## Crystals that contain tungsten: calculated density of states near the Fermi level and mean nearest-neighbour distance

The entries of the following table give the density of states near the Fermi level and mean nearest-neighbour distance of 10 crystals that contain tungsten, as computed with revPBE in Quantum ESPRESSO. Unlike the other columns, the mean atomic mass does not come from the calculations. It is fixed by the formula of each crystal.

```
crystal    structure  mean atomic mass (u)  DOS within 0.2 eV of the Fermi level (states/eV per atom)  mean nearest-neighbour distance (Å)
WC           WC type                 97.93                                                      0.143                                2.213
WMo2          I4/mmm                125.25                                                      0.579                                2.749
Nb3AlPtW3         R3                131.54                                                      1.246                                2.615
NbWCN           P3m1                 75.69                                                      0.260                                2.217
WSi        CsCl type                105.96                                                      1.116                                2.654
WSi2          I4/mmm                 80.00                                                      0.090                                2.616
WGe2          I4/mmm                109.70                                                      0.298                                2.710
NbWC          P4/nmm                 96.25                                                      0.510                                2.112
WP           WC type                107.41                                                      0.405                                2.474
WN           WC type                 98.92                                                      0.528                                2.209
```

In these crystals, a higher mean atomic mass generally goes along with a higher density of states near the Fermi level. Comparing WGe2 with WN shows a departure from the tendency: WGe2 has the higher mean atomic mass (109.70 u versus 98.92 u) but the lower density of states near the Fermi level (0.298 states/eV per atom versus 0.528 states/eV per atom).